The table lists the mean nearest-neighbour distance and electron affinity of 11 films with (100) faces. All values come from calculations with PBEsol in GPAW 26.7.0.

| crystal | crystal structure | film | mean nearest-neighbour distance (Å) | electron affinity (eV) |
|---|---|---|---|---|
| NaNO2(100) | Imm2 | 3.5 Å | 1.5182 | 2.91 |
| TiO2(100) | rutile | 9.2 Å | 1.8499 | 5.29 |
| InB2P3(100) | Imm2 | 3.4 Å | 1.9865 | 4.02 |
| CsCuO(100) | Cmcm | 5.9 Å | 2.1609 | 1.20 |
| ZnP2(100) | Pna2_1 | 4.6 Å | 2.2172 | 3.59 |
| ZnCl2(100) | Pna2_1 | 6.4 Å | 2.2419 | 3.05 |
| TeSe5(100) | C2 | 21.0 Å | 2.4606 | 5.04 |
| NaCuSe(100) | P4/nmm | 4.0 Å | 2.5033 | 2.69 |
| AgBiSCl2(100) | Cmcm | 4.0 Å | 2.5111 | 4.26 |
| TeSe(100) | C2 | 16.7 Å | 2.5956 | 4.97 |
| Cs5Br4Cl(100) | I4/m | 11.3 Å | 3.4474 | 1.36 |

The mean nearest-neighbour distance ranges from 1.5182 Å for NaNO2(100) to 3.4474 Å for Cs5Br4Cl(100). No clear pattern connects the mean nearest-neighbour distances in this table with the electron affinities. Compare TeSe5(100) and NaCuSe(100). Their mean nearest-neighbour distances almost agree, 2.4606 Å against 2.5033 Å, but their electron affinities differ clearly, 5.04 eV against 2.69 eV.